Calculated with SevenNet-0 in SevenNet 0.13.0, the volume per atom and Young's modulus of 10 crystals of space group P4mm are collected in the table below.

```
crystal	volume per atom (Å³)	Young's modulus (GPa)
TiTaCr2C2	10.96	219.38
TiNbCr2C2	11.01	211.93
Co3Ni3Mo2	11.79	204.38
Ba2ZrTiO6	14.33	197.43
TiVCr2C2	10.57	189.30
ZrHfIr6B	14.96	179.43
TiTaCo9Mo	11.81	161.05
HfTiTaCo9	12.17	141.69
TiNbAl5Cu2Rh5	13.98	82.77
Ca2LaSiP	32.68	22.07
```

Where volume per atom is larger, Young's modulus is usually lower. Against the tendency, Ba2ZrTiO6 shows a larger volume per atom than TiTaCo9Mo (14.33 Å³ vs. 11.81 Å³), while its Young's modulus is higher (197.43 GPa vs. 161.05 GPa). Likewise, TiNbCr2C2 shows a larger volume per atom than TiVCr2C2 (11.01 Å³ vs. 10.57 Å³), while its Young's modulus is higher (211.93 GPa vs. 189.30 GPa). Mean Young's modulus: 206.87 GPa for the 3 crystals that contain chromium, 141.26 GPa for all others.